For 10 crystals that contain titanium, the table gives the densities of states near the Fermi level obtained from r2SCAN calculations in VASP 6.6.1. All calculations start from structures previously relaxed with rev-vdW-DF2. The mean atomic mass is not a calculated result but follows from the formula.

```
crystal      structure  DOS within 0.2 eV of the Fermi level (states/eV per atom)  mean atomic mass (u)
TiPbTe3            R3m                                                       0.49                   128
TiWTe4              Cm                                                       0.49                   124
TiSnTe4          P-3m1                                                       0.40                   113
TiSnTe4           P3m1                                                       0.48                   113
TiMoTe4          P-6m2                                                       0.23                   109
Ti2PtTe4Se2       P3m1                                                       0.42                   107
TiReSe2S2        P-6m2                                                       0.55                    76
TiReS4           P-6m2                                                       0.67                    60
ZrTiCl6          P-31m                                                       0.42                    44
TiCrS4            P2/m                                                       0.35                    38
```

For these crystals, knowing the density of states near the Fermi level says little about the mean atomic mass.